The following table reports calculated effective electron mass, volume per atom and band gap for 8 crystals that contain zirconium, obtained with PBE in the unnamed plane-wave code.

| crystal | structure | electron mass (mₑ) | volume per atom (Å³) | band gap (eV) |
|---|---|---|---|---|
| Zr3TiS8 | Amm2 | 0.2 | 20.20 | 0.5 |
| ZrSnPb2O6 | Pmm2 | 0.5 | 14.60 | 2.2 |
| CaZrAg2Te4 | Cmm2 | 0.5 | 28.98 | 0.3 |
| BaCaZr2O6 | Cmmm | 0.5 | 14.38 | 3.2 |
| ZrTi3O8 | C222 | 0.7 | 12.39 | 2.3 |
| Ba2ZrTiO6 | Pmm2 | 0.7 | 14.26 | 2.4 |
| Zr2TiO6 | P-3m1 | 1.9 | 10.59 | 1.9 |
| ZrTiO4 | P4/nbm | 3.2 | 10.75 | 2.9 |

The volume per atom and the effective electron mass are inversely correlated: where the volume per atom is larger, the effective electron mass is usually smaller. Comparing CaZrAg2Te4 and Zr3TiS8 shows a deviation from this behaviour, since CaZrAg2Te4 combines a larger volume per atom (28.98 Å³ against 20.20 Å³) with an effective electron mass that is larger (0.5 mₑ against 0.2 mₑ).